## Results table: maximum atomic spin moment and maximum gap near the Fermi level of point defects in crystals that contain fluorine

The table below lists the maximum atomic spin moment and maximum gap near the Fermi level of 9 point defects in crystals that contain fluorine, calculated with r2SCAN+rVV10 in the unnamed plane-wave code. Relaxation of the crystal structures had been carried out with PBEsol beforehand.

```json
[
  {"crystal": "RbKAl2F8", "crystal structure": "Cmmm", "defect": "F vacancy (site 3 of 3), cell of 23 atoms", "max. spin moment of an atom (μB)": 0.0, "max. gap near the Fermi level (eV)": 5.018},
  {"crystal": "KBe2BO3F2", "crystal structure": "R32", "defect": "F vacancy, cell of 35 atoms", "max. spin moment of an atom (μB)": 0.1, "max. gap near the Fermi level (eV)": 4.909},
  {"crystal": "BaSrIClF2", "crystal structure": "Pm", "defect": "25% Te", "max. spin moment of an atom (μB)": 0.6, "max. gap near the Fermi level (eV)": 2.913},
  {"crystal": "PbClF", "crystal structure": "Pmmn", "defect": "Se-doped, −2% biaxial strain in the (100) plane, cell of 24 atoms", "max. spin moment of an atom (μB)": 0.4, "max. gap near the Fermi level (eV)": 2.559},
  {"crystal": "K2MnF4", "crystal structure": "I4/mmm", "defect": "H interstitial, cell of 29 atoms", "max. spin moment of an atom (μB)": 4.2, "max. gap near the Fermi level (eV)": 1.286},
  {"crystal": "MnNiF4", "crystal structure": "Cmmm", "defect": "F vacancy (next to 1 Mn and 2 Ni), cell of 23 atoms", "max. spin moment of an atom (μB)": 4.1, "max. gap near the Fermi level (eV)": 0.962},
  {"crystal": "Na4CuPdF8", "crystal structure": "P-1", "defect": "F vacancy (site 3 of 4), cell of 27 atoms", "max. spin moment of an atom (μB)": 0.8, "max. gap near the Fermi level (eV)": 0.909},
  {"crystal": "Fe2TeSO8F2", "crystal structure": "C2", "defect": "Mg-doped, cell of 28 atoms", "max. spin moment of an atom (μB)": 3.9, "max. gap near the Fermi level (eV)": 0.679},
  {"crystal": "Nb2Ag2N3F3", "crystal structure": "C2", "defect": "25% Co", "max. spin moment of an atom (μB)": 1.8, "max. gap near the Fermi level (eV)": 0.638}
]
```

- Where maximum atomic spin moment is larger, maximum gap near the Fermi level is usually smaller.
- One exception: the H interstitial in K2MnF4 has the larger maximum atomic spin moment (4.2 μB against 1.8 μB for Nb2Ag2N3F3 with 25% Co), yet its maximum gap near the Fermi level (1.286 eV) is larger than that of Nb2Ag2N3F3 with 25% Co (0.638 eV).
- Maximum atomic spin moment ranges from 0.0 μB for the F vacancy in RbKAl2F8 up to 4.2 μB for the H interstitial in K2MnF4.